For 17 crystals of space group P-6m2, the table gives formation energy and volume per atom. The values come from SevenNet-l3i5 calculations run in SevenNet 0.13.0. The mean atomic mass follows directly from each formula and is not a result of the calculations.

```
crystal     formation energy (eV/atom)  volume per atom (Å³)  mean atomic mass (u)
Al2CO                           -1.228                  10.7                 20.49
MgCuO2                          -1.558                  11.2                 29.96
Al4Ag                           -0.011                  16.7                 43.16
CrMo3N4                         -0.409                   9.8                 49.48
ZrReB4                          -0.344                  10.2                 53.45
Fe2AsP                          -0.316                  13.1                 54.40
Sc2GaAs2P                       -0.594                  24.8                 56.74
AlCu7                           -0.095                  12.1                 58.98
Cu7Ag                            0.055                  12.6                 69.09
Lu2ZrS2N2                       -1.503                  18.2                 76.19
WMoN2                           -0.234                  10.4                 76.95
NbMoAs2                         -0.168                  17.3                 84.67
AlIn3                            0.096                  25.0                 92.86
La2BeAs2Te                      -0.954                  33.7                 94.05
Cs6IClO2                        -1.335                  41.3                 99.18
Sr2Cd5Ag5                       -0.226                  24.3                106.39
PdPtTe2                         -0.314                  22.4                139.18
```

The largest volume per atom in the table belongs to Cs6IClO2, at 41.3 Å³, and the smallest to CrMo3N4, at 9.8 Å³. Crystals with a higher mean atomic mass mostly have a larger volume per atom as well. The trend does not hold for WMoN2 and Al4Ag. Although the mean atomic mass of WMoN2 is higher (76.95 u versus 43.16 u), its volume per atom is smaller (10.4 Å³ versus 16.7 Å³).